Below, the table shows the mean nearest-neighbour distance and density of 17 crystals of space group Pmm2, as we calculate them with PBEsol in Quantum ESPRESSO. The formula of each crystal fixes its mean atomic mass, so this column is not a result of the calculations.

| crystal | mean nearest-neighbour distance (Å) | density (g/cm³) | mean atomic mass (u) |
|---|---|---|---|
| LiTi2AlO6 | 1.792 | 2.845 | 22.57 |
| CaTi2PbO6 | 1.960 | 5.755 | 43.90 |
| Ca2ZrTiO6 | 1.996 | 4.010 | 31.52 |
| BaTi2PbO6 | 2.031 | 7.136 | 53.63 |
| Zr3HfO8 | 2.071 | 7.272 | 48.35 |
| HfTiNb2N4 | 2.162 | 9.294 | 58.52 |
| In4AsN3 | 2.223 | 6.672 | 72.03 |
| RbGaSeO | 2.246 | 4.453 | 62.54 |
| AlGa3As3N | 2.275 | 5.165 | 59.37 |
| Sn5C3 | 2.278 | 6.758 | 78.70 |
| GaBSbAs | 2.278 | 5.684 | 69.30 |
| ZnCd3S4 | 2.424 | 4.737 | 66.36 |
| GaTlAsP | 2.467 | 6.366 | 95.00 |
| CoPdSbAs | 2.481 | 8.982 | 90.51 |
| Ta3Nb3Sn2 | 2.665 | 12.098 | 132.37 |
| Ni3Ag3Sn2 | 2.703 | 10.078 | 92.14 |
| Si2Sn3Pb3 | 2.736 | 6.542 | 129.24 |

Crystals with a larger mean nearest-neighbour distance tend to have a higher mean atomic mass as well. The trend breaks for AlGa3As3N and In4AsN3. Although the mean nearest-neighbour distance of AlGa3As3N is larger (2.275 Å, compared with 2.223 Å for In4AsN3), the mean atomic mass of AlGa3As3N is lower (59.37 u, compared with 72.03 u). Of all the crystals here, Si2Sn3Pb3 shows the largest mean nearest-neighbour distance, at 2.736 Å, while LiTi2AlO6 shows the smallest mean nearest-neighbour distance, at 1.792 Å.